Calculated electron affinity and ionisation energy across films with (100) faces that contain oxygen

The table lists 18 films with (100) faces that contain oxygen. For each one it gives the electron affinity and ionisation energy. All values were calculated with PBEsol in GPAW 26.7.0.

```json
[
  {"crystal": "SiGeSn2O8(100)", "crystal structure": "Cmm2", "film": "9.6 Å", "electron affinity (eV)": 6.1, "ionisation energy (eV)": 7.054},
  {"crystal": "TiGeO4(100)", "crystal structure": "Cmmm", "film": "12.8 Å", "electron affinity (eV)": 6.0, "ionisation energy (eV)": 7.616},
  {"crystal": "ZnCdO2(100)", "crystal structure": "Pmn2_1", "film": "6.8 Å", "electron affinity (eV)": 5.0, "ionisation energy (eV)": 5.900},
  {"crystal": "CdO(100)", "crystal structure": "P4_2/mnm", "film": "6.1 Å", "electron affinity (eV)": 4.9, "ionisation energy (eV)": 5.388},
  {"crystal": "InHO2(100)", "crystal structure": "Pmn2_1", "film": "4.9 Å", "electron affinity (eV)": 4.6, "ionisation energy (eV)": 6.138},
  {"crystal": "MgGeO3(100)", "crystal structure": "Pnma", "film": "10.3 Å", "electron affinity (eV)": 4.3, "ionisation energy (eV)": 6.386},
  {"crystal": "SiGeN2O(100)", "crystal structure": "P2_1", "film": "4.8 Å", "electron affinity (eV)": 4.3, "ionisation energy (eV)": 6.940},
  {"crystal": "HfTiO4(100)", "crystal structure": "Pmma", "film": "5.8 Å", "electron affinity (eV)": 4.2, "ionisation energy (eV)": 6.519},
  {"crystal": "YNbO4(100)", "crystal structure": "P2_1", "film": "5.1 Å", "electron affinity (eV)": 4.0, "ionisation energy (eV)": 6.786},
  {"crystal": "Mg2TiSiO6(100)", "crystal structure": "–", "film": "10 Å, Ti at the surface", "electron affinity (eV)": 3.8, "ionisation energy (eV)": 6.868},
  {"crystal": "ZrTiO4(100)", "crystal structure": "Pmn2_1", "film": "5.8 Å", "electron affinity (eV)": 3.5, "ionisation energy (eV)": 7.549},
  {"crystal": "NaGeNO(100)", "crystal structure": "Pca2_1", "film": "5.6 Å", "electron affinity (eV)": 3.4, "ionisation energy (eV)": 5.608},
  {"crystal": "LaCuTeO(100)", "crystal structure": "P4/nmm", "film": "10.3 Å", "electron affinity (eV)": 2.1, "ionisation energy (eV)": 3.193},
  {"crystal": "Sr2Ca2Bi2O(100)", "crystal structure": "Imm2", "film": "4.8 Å", "electron affinity (eV)": 2.0, "ionisation energy (eV)": 2.644},
  {"crystal": "HfO2(100)", "crystal structure": "P4_2/nmc", "film": "10.7 Å", "electron affinity (eV)": 2.0, "ionisation energy (eV)": 5.712},
  {"crystal": "KLaTiO4(100)", "crystal structure": "P4/nmm", "film": "5.7 Å", "electron affinity (eV)": 1.9, "ionisation energy (eV)": 4.305},
  {"crystal": "Mg5ZnO6(100)", "crystal structure": "C2/m", "film": "12.7 Å", "electron affinity (eV)": 1.9, "ionisation energy (eV)": 5.070},
  {"crystal": "CsCuO(100)", "crystal structure": "Cmcm", "film": "11.8 Å", "electron affinity (eV)": 1.4, "ionisation energy (eV)": 2.290}
]
```

There is a clear trend. A larger electron affinity tends to come with a higher ionisation energy. A few crystals may break it. Not every crystal fits. ZnCdO2(100) has a larger electron affinity than ZrTiO4(100), 5.0 eV against 3.5 eV. Yet its ionisation energy is lower, 5.900 eV against 7.549 eV. CdO(100) and Mg2TiSiO6(100) also go against the trend. CdO(100) has the larger electron affinity, 4.9 eV against 3.8 eV. Yet its ionisation energy is lower, at 5.388 eV against 6.868 eV. 3 crystals in the table contain silicon. Their mean ionisation energy is 6.954 eV. For the rest, it is 5.407 eV.